## A table of density of states near the Fermi level and work function for films with (110) faces that contain molybdenum

What this table holds is the density of states near the Fermi level and work function of 7 films with (110) faces that contain molybdenum. None of it is measured: every value comes from LDA calculations run in Quantum ESPRESSO 7.5.

```
crystal,crystal structure,film,DOS within 0.2 eV of the Fermi level (states/eV per atom),work function (eV)
WMo4(110),I4/m,4.9 Å,1.0,4.2
WMoSi4(110),P4/mmm,6.8 Å,0.6,4.5
WMo(110),–,"9 Å, W at the surface",0.7,5.1
TiMoSi4(110),F222,8.0 Å,0.5,4.5
AgMo(110),–,"9 Å, Ag at the surface",0.6,4.9
TiMo(110),C2/m,3.9 Å,0.9,3.9
Mo(110),bcc,4.4 Å,1.1,4.7
```

If you run down the column, WMo(110) has the largest work function at 5.1 eV, and TiMo(110) has the smallest at 3.9 eV. In this table the work function and the density of states near the Fermi level don't show any clear relation to each other.